# Calculated values of surface energy and minimum direct gap for films that contain arsenic

The table collects the calculated surface energy and minimum direct gap of 15 films that contain arsenic, obtained with LDA as implemented in VASP 6.6.1.

```
crystal             crystal structure    film  surface energy (J/m²)  minimum direct gap (eV)
Al2Ga2As3P(11-20)                 R3m   3.9 Å                    0.7                     1.90
Al5SbAs3P(11-20)                  R3m   4.0 Å                    0.7                     1.88
Al2InAs3(100)                   I-4m2   4.1 Å                    0.7                     1.72
AlAs(10-10)                  wurtzite  10.3 Å                    0.8                     1.60
In3As2N(11-20)                   P3m1   4.0 Å                    0.4                     1.48
Al3In2As3P2(11-20)                R3m   8.1 Å                    0.8                     1.45
Ga3AsP2(100)                    I-4m2   7.7 Å                    0.9                     1.45
GaAs(10-10)                  wurtzite   6.9 Å                    0.7                     1.12
GaAl3As4(11-20)                   R3m  10.0 Å                    0.9                     1.12
CaBe2As2(11-20)                 P-3m1   5.7 Å                    0.9                     1.10
ZnGeAs2(110)                    I-42d   4.0 Å                    0.7                     1.09
LiBeAs(001)                    P4/nmm  18.2 Å                    0.4                     1.08
Ga2InAs3(100)                    Imm2   8.1 Å                    0.7                     1.04
AlB3As2P2(11-20)                  R3m   8.5 Å                    1.2                     0.77
Ga3Sb2As(100)                   I-4m2   8.4 Å                    0.7                     0.39
```

The minimum direct gap is largest for Al2Ga2As3P(11-20) (1.90 eV) and smallest for Ga3Sb2As(100) (0.39 eV). A clear correlation between minimum direct gap and surface energy is not found in the present data.

The 7 crystals that contain aluminium have a mean minimum direct gap of 1.49 eV, compared with 1.09 eV for the remaining crystals. A similar minimum direct gap does not imply a similar surface energy, as shown by CaBe2As2(11-20) (1.10 eV, 0.9 J/m²) and LiBeAs(001) (1.08 eV, 0.4 J/m²).